Using VASP with AM05, I calculated the Fermi velocity and density of states near the Fermi level of 8 crystals of two elements, and these are the values. The geometries used here had been relaxed with PBEsol in advance. I list the mean atomic mass for reference. It comes from the formula, not from the calculations.

```
crystal  structure  mean Fermi velocity (×10⁵ m/s)  DOS within 0.2 eV of the Fermi level (states/eV per atom)  mean atomic mass (u)
TiSi          Cmmm                            4.38                                                      0.544                    38
MnFe3        P-6m2                            3.20                                                      1.202                    56
TiGa        P4/mmm                            4.17                                                      0.716                    59
MoP        WC type                            6.28                                                      0.386                    63
AlAg       WC type                            9.85                                                      0.239                    67
ZrGe     NiAs type                            4.39                                                      0.362                    82
NbW           Cmmm                            7.59                                                      0.605                   138
TaW           Cmmm                            6.55                                                      0.724                   182
```

Crystals with a higher Fermi velocity mostly have a higher mean atomic mass as well. An exception to this tendency: AlAg has a Fermi velocity of 9.85 ×10⁵ m/s, above the 6.55 ×10⁵ m/s of TaW, but its mean atomic mass (67 u) is lower than that of TaW (182 u). AlAg has the highest Fermi velocity in the table (9.85 ×10⁵ m/s), and MnFe3 has the lowest Fermi velocity (3.20 ×10⁵ m/s).